## Table: density of states near the Fermi level and mean nearest-neighbour distance of films with (11-20) faces

Entries: 18 films with (11-20) faces. Columns: density of states near the Fermi level and mean nearest-neighbour distance, as calculated with PBEsol in VASP.

```json
[
  {"crystal": "NiPd(11-20)", "crystal structure": "WC type", "film": "8.0 Å", "DOS within 0.2 eV of the Fermi level (states/eV per atom)": 1.64, "mean nearest-neighbour distance (Å)": 2.4393},
  {"crystal": "RhRu(11-20)", "crystal structure": "R-3m", "film": "8.0 Å", "DOS within 0.2 eV of the Fermi level (states/eV per atom)": 1.44, "mean nearest-neighbour distance (Å)": 2.5438},
  {"crystal": "TiW2(11-20)", "crystal structure": "CdI2 type", "film": "11.1 Å", "DOS within 0.2 eV of the Fermi level (states/eV per atom)": 1.05, "mean nearest-neighbour distance (Å)": 2.6502},
  {"crystal": "MgZr(11-20)", "crystal structure": "R-3m", "film": "10.6 Å", "DOS within 0.2 eV of the Fermi level (states/eV per atom)": 0.98, "mean nearest-neighbour distance (Å)": 2.9591},
  {"crystal": "Mo2N(11-20)", "crystal structure": "R-3m", "film": "5.8 Å", "DOS within 0.2 eV of the Fermi level (states/eV per atom)": 0.70, "mean nearest-neighbour distance (Å)": 2.0013},
  {"crystal": "Ni2TeS(11-20)", "crystal structure": "–", "film": "8 Å, S at the surface", "DOS within 0.2 eV of the Fermi level (states/eV per atom)": 0.68, "mean nearest-neighbour distance (Å)": 2.3749},
  {"crystal": "TiMoN(11-20)", "crystal structure": "P3m1", "film": "4.5 Å", "DOS within 0.2 eV of the Fermi level (states/eV per atom)": 0.67, "mean nearest-neighbour distance (Å)": 1.9708},
  {"crystal": "Y2MgC2(11-20)", "crystal structure": "P-6m2", "film": "3.7 Å", "DOS within 0.2 eV of the Fermi level (states/eV per atom)": 0.55, "mean nearest-neighbour distance (Å)": 2.3614},
  {"crystal": "PtSn(11-20)", "crystal structure": "NiAs type", "film": "4.1 Å", "DOS within 0.2 eV of the Fermi level (states/eV per atom)": 0.54, "mean nearest-neighbour distance (Å)": 2.6852},
  {"crystal": "CuSn(11-20)", "crystal structure": "NiAs type", "film": "6.2 Å", "DOS within 0.2 eV of the Fermi level (states/eV per atom)": 0.54, "mean nearest-neighbour distance (Å)": 2.5718},
  {"crystal": "Cu2AsBr(11-20)", "crystal structure": "P3m1", "film": "8.9 Å", "DOS within 0.2 eV of the Fermi level (states/eV per atom)": 0.52, "mean nearest-neighbour distance (Å)": 2.3173},
  {"crystal": "CdAu(11-20)", "crystal structure": "R-3m", "film": "7.5 Å", "DOS within 0.2 eV of the Fermi level (states/eV per atom)": 0.43, "mean nearest-neighbour distance (Å)": 2.8302},
  {"crystal": "CaSi2(11-20)", "crystal structure": "R-3m", "film": "3.8 Å", "DOS within 0.2 eV of the Fermi level (states/eV per atom)": 0.38, "mean nearest-neighbour distance (Å)": 2.4735},
  {"crystal": "Ag(11-20)", "crystal structure": "R-3m", "film": "5.7 Å", "DOS within 0.2 eV of the Fermi level (states/eV per atom)": 0.37, "mean nearest-neighbour distance (Å)": 2.7595},
  {"crystal": "AlCu(11-20)", "crystal structure": "WC type", "film": "6.9 Å", "DOS within 0.2 eV of the Fermi level (states/eV per atom)": 0.35, "mean nearest-neighbour distance (Å)": 2.4737},
  {"crystal": "Li2Pt(11-20)", "crystal structure": "P6/mmm", "film": "6.3 Å", "DOS within 0.2 eV of the Fermi level (states/eV per atom)": 0.29, "mean nearest-neighbour distance (Å)": 2.4194},
  {"crystal": "CuAg(11-20)", "crystal structure": "P3m1", "film": "4.1 Å", "DOS within 0.2 eV of the Fermi level (states/eV per atom)": 0.28, "mean nearest-neighbour distance (Å)": 2.5182},
  {"crystal": "ScTaC2(11-20)", "crystal structure": "R-3m", "film": "6.3 Å", "DOS within 0.2 eV of the Fermi level (states/eV per atom)": 0.20, "mean nearest-neighbour distance (Å)": 2.0931}
]
```

Knowing the mean nearest-neighbour distance of a crystal here says little about its density of states near the Fermi level. NiPd(11-20) (mean nearest-neighbour distance 2.4393 Å, density of states near the Fermi level 1.64 states/eV per atom) and CaSi2(11-20) (mean nearest-neighbour distance 2.4735 Å, density of states near the Fermi level 0.38 states/eV per atom) match in mean nearest-neighbour distance but not in density of states near the Fermi level. The density of states near the Fermi level ranges from 0.20 states/eV per atom for ScTaC2(11-20) to 1.64 states/eV per atom for NiPd(11-20).